**A table of crystals of three elements with their band gaps**

Calculations with r2SCAN+SOC in the unnamed code supply the band gaps of 13 crystals of three elements, and these values make up the table below. Before these calculations, the structures were relaxed with a different method, HSE06. Unlike the other columns, the mean atomic mass is not calculated but obtained from the formula of each crystal.

```
crystal,mean atomic mass (u),band gap (eV)
CsIBr2 (R-3m),105,2.1
Zn3Hg2Se5 (Imm2),99,0.5
Cs4TlCl5 (I4),91,4.3
Ba2MgAs2 (Cmc2_1),90,1.2
ScInSe2 (R3m),79,0.2
GaBiO3 (Pcca),65,2.3
CaHfN2 (R-3m),62,0.8
Sc2TeS2 (Immm),56,1.1
ScInS2 (P6_3/mmc),56,0.7
CdSiN2 (Pna2_1),42,2.0
AlAgO2 (P6_3/mmc),42,1.9
CaZrN2 (R-3m),40,0.8
ZnGeO3 (Pnma),37,2.8
```

Of the crystals in the table, Cs4TlCl5 has the largest band gap, at 4.3 eV, and ScInSe2 the smallest, at 0.2 eV. No consistent connection between the band gap and the mean atomic mass can be discerned in these data. For the 3 crystals that contain scandium, the mean band gap amounts to 0.7 eV, compared with 1.9 eV for the remainder of the table.